Computed elastic constant C44 and formation energy of crystals with the antifluorite structure that contain platinum

The following table presents the elastic constant C44 and formation energy of 6 crystals with the antifluorite structure that contain platinum, as calculated with PBE using VASP 6.6.1.

| crystal | C44 (GPa) | formation energy (eV/atom) |
|---|---|---|
| Al2Pt | 45 | -0.892 |
| Mg2Pt | 23 | -0.628 |
| Ga2Pt | 27 | -0.573 |
| In2Pt | 29 | -0.473 |
| Zn2Pt | 15 | -0.345 |
| Cd2Pt | 15 | -0.221 |

The table shows a tendency for the formation energy to decrease as the elastic constant C44 increases, such that crystals with a higher elastic constant C44 mostly have a lower formation energy. In2Pt and Mg2Pt do not follow the tendency. The elastic constant C44 is 29 GPa for In2Pt and 23 GPa for Mg2Pt, so higher for In2Pt, while the formation energy of In2Pt (-0.473 eV/atom) is higher than that of Mg2Pt (-0.628 eV/atom). The values of the formation energy span the interval between -0.892 eV/atom, found for Al2Pt, and -0.221 eV/atom, found for Cd2Pt.